### Point defects in crystals that contain magnesium: distance to the site's neighbours, maximum gap near the Fermi level and change in volume per atom

This table covers 9 point defects in crystals that contain magnesium. It shows distance to the site's neighbours, maximum gap near the Fermi level and change in volume per atom. Each value is a PBEsol+D3 result from SIESTA 5.4.2.

| crystal | crystal structure | defect | mean distance to neighbours (Å) | max. gap near the Fermi level (eV) | change in volume (%) |
|---|---|---|---|---|---|
| Mg2IBr3 | P3m1 | 11.1% S | 2.47 | 3.2 | -1.232 |
| MgBr2 | CdI2 type | 25% In, −0.5% biaxial strain in the (0001) plane | 2.83 | 1.8 | 2.113 |
| MgZnO2 | Pmn2_1 | 25% Al, +2% biaxial strain in the (001) plane | 1.83 | 1.6 | 0.917 |
| MgCdSeS | R3m | 25% Br | 2.78 | 1.6 | 3.905 |
| Mg2AsI | P3m1 | 25% Te, −0.75% biaxial strain in the (0001) plane | 2.77 | 1.4 | 0.932 |
| MgCdSe2 | P6_3mc | 6.25% Br | 2.80 | 1.3 | 2.228 |
| MgZn4O5 | I-4m2 | 12.5% Al | 1.81 | 1.2 | 0.040 |
| MgHgS2 | P3m1 | 25% Ga | 2.36 | 0.9 | -1.157 |
| Mg3Se2S | P-3m1 | 8.33% Al | 2.66 | 0.9 | -0.178 |

In most cases, the distance to the site's neighbours is larger when the change in volume per atom is larger. This is a tendency, not a law. One exception is MgZn4O5 with 12.5% Al compared with Mg2IBr3 with 11.1% S. The change in volume per atom of MgZn4O5 with 12.5% Al is larger (0.040 % against -1.232 %). Its distance to the site's neighbours, 1.81 Å, is still smaller than the 2.47 Å of Mg2IBr3 with 11.1% S.